# Table: densities of states near the Fermi level, crystals of four elements

Calculated densities of states near the Fermi level for 12 crystals of four elements (vdW-DF2, SIESTA). The crystal structures used here come from relaxations done with PBE. Unlike the other columns, the mean atomic mass follows from the formula alone.

| crystal | structure | DOS within 0.2 eV of the Fermi level (states/eV per atom) | mean atomic mass (u) |
|---|---|---|---|
| Sr2LaTaAs4 | C2/m | 0.19 | 99 |
| KNb2AlO6 | P4/mmm | 0.21 | 35 |
| Sr2ZnWS6 | Fm-3m | 0.27 | 62 |
| Zr4HfCN4 | R3m | 0.32 | 61 |
| Al3CoPtRh | P4mm | 0.39 | 73 |
| RbTiSeO | Pmm2 | 0.40 | 57 |
| CsTiSeO | Pmm2 | 0.41 | 69 |
| KTiSeO | Pmm2 | 0.41 | 45 |
| NaLiMn2S4 | Pmm2 | 0.42 | 34 |
| Sr2NiWS6 | Fm-3m | 0.44 | 61 |
| InNiAuSn | P3m1 | 0.55 | 122 |
| CoPdRu2Si2 | P-6m2 | 1.04 | 71 |

Sorting by density of states near the Fermi level does not put the mean atomic mass in any recognisable order. Range of density of states near the Fermi level: from 0.19 states/eV per atom for Sr2LaTaAs4 up to 1.04 states/eV per atom for CoPdRu2Si2. Replacing one element by the next one down its group does not change the density of states near the Fermi level in one direction: KTiSeO 0.41 states/eV per atom, RbTiSeO 0.40 states/eV per atom, CsTiSeO 0.41 states/eV per atom.